### Comparing point defects in crystals that contain indium by maximum atomic spin moment and maximum gap near the Fermi level

Each row of the table is one of 11 point defects in crystals that contain indium, with its maximum atomic spin moment and maximum gap near the Fermi level as obtained from PBE calculations in ABINIT 10.8.3.

| crystal | crystal structure | defect | max. spin moment of an atom (μB) | max. gap near the Fermi level (eV) |
|---|---|---|---|---|
| Sc3AlIn2N6 | P3m1 | In vacancy (site 2 of 2), cell of 35 atoms | 0.71 | 0.830 |
| Al2In3AsP4 | Cm | Ti-doped, cell of 30 atoms | 0.66 | 0.731 |
| Al2Ga3InN6 | Cm | N interstitial, cell of 25 atoms | 0.50 | 0.642 |
| Al2GaInO6 | R3 | In vacancy, cell of 39 atoms | 0.49 | 2.742 |
| GaInO3 | R-3 | Ga vacancy, cell of 39 atoms | 0.38 | 1.253 |
| AlInO3 | R3c | Al vacancy, cell of 39 atoms | 0.37 | 2.241 |
| YSc2InN4 | Pmm2 | N interstitial, cell of 33 atoms | 0.26 | 0.468 |
| AlGa2InO6 | R3 | Pb-doped, cell of 40 atoms | 0.20 | 1.274 |
| AlGaInN3 | Cm | Pb-doped, cell of 36 atoms | 0.12 | 0.648 |
| Sc2AlInN4 | C2/m | Pb-doped, cell of 32 atoms | 0.12 | 0.716 |
| Al3Ga2InP6 | P31m | Al vacancy, cell of 35 atoms | 0.09 | 1.339 |

The maximum atomic spin moment ranges from 0.09 μB for the Al vacancy in Al3Ga2InP6 to 0.71 μB for the In vacancy in Sc3AlIn2N6. For these crystals, the maximum gap near the Fermi level does not follow the maximum atomic spin moment in any clear way.